### Maximum atomic spin moment and volume per atom across crystals of space group F-43m

The maximum atomic spin moment and volume per atom in this table come from PBE calculations in VASP 6.6.1 and cover 18 crystals of space group F-43m.

```
crystal     max. spin moment of an atom (μB)  volume per atom (Å³)
BaEuHfTiO6                               6.6                  13.5
SrCaDySbO6                               4.8                  14.6
MnNiGeSn                                 3.7                  16.9
Fe5NiO8                                  3.5                  10.5
MnGaPtOs                                 3.4                  14.3
SrNdTaZnO6                               3.0                  13.0
CaNdTaZnO6                               3.0                  12.8
GaFeNiPt                                 2.9                  13.5
Fe22WB6                                  2.6                  10.2
V4AlTe8                                  1.7                  26.5
CoCu2Au                                  1.7                  13.5
ZrNbFe4                                  1.7                  13.8
CoNi2Mo                                  0.8                  12.0
Cr4Al13Ge4                               0.5                  16.1
Mn4Al13Ge4                               0.4                  15.7
InNi22B6                                 0.3                   9.9
La4MgNi                                  0.0                  30.4
Y4MgCo                                   0.0                  26.2
```

Of the entries, 5 contain oxygen. Their mean maximum atomic spin moment is 4.2 μB, while the other crystals come to 1.5 μB. Knowing the maximum atomic spin moment of a crystal here tells you little about its volume per atom.